## Calculated formation energy and bulk modulus of crystals of two elements

Here we look at 18 crystals of two elements. Their formation energy and bulk modulus were calculated in VASP 6.6.1 with PBE+D3(BJ), and the table below shows the results.

| crystal | structure | formation energy (eV/atom) | bulk modulus (GPa) |
|---|---|---|---|
| CdSe | NiAs type | -0.458 | 68.06 |
| GeS2 | I-42d | -0.420 | 25.04 |
| HfSe2 | P6_3/mmc | -1.161 | 40.12 |
| NbS2 | P6_3/mmc | -1.175 | 56.76 |
| PtAs2 | Pa-3 | -0.530 | 152.18 |
| SiS2 | Pa-3 | -0.348 | 111.50 |
| BiTe | P-3m1 | -0.198 | 41.01 |
| GaSe | P6_3mc | -0.557 | 31.98 |
| PtAs2 | P-3m1 | -0.197 | 101.01 |
| BiSe3 | P4/mmm | 0.174 | 64.51 |
| BeBr2 | Ibam | -1.177 | 10.68 |
| InTe | P-6m2 | -0.267 | 23.49 |
| ZnO | rock salt | -1.345 | 176.00 |
| InTe | rock salt | -0.299 | 46.64 |
| GaN | wurtzite | -0.567 | 179.78 |
| HfSe2 | P2_1/c | -1.229 | 64.01 |
| AuSe3 | P4/mmm | 0.076 | 65.20 |
| ZnO | wurtzite | -1.448 | 136.61 |

As for the formation energy, the two ends of the range are marked by BiSe3 with 0.174 eV/atom and by ZnO (wurtzite) with -1.448 eV/atom. For this set of crystals, the bulk modulus neither rises nor falls in any recognisable way with the formation energy. With formation energies of -0.557 eV/atom and -0.567 eV/atom, GaSe and GaN are practically alike in this respect, but their bulk moduli of 31.98 GPa and 179.78 GPa are clearly apart.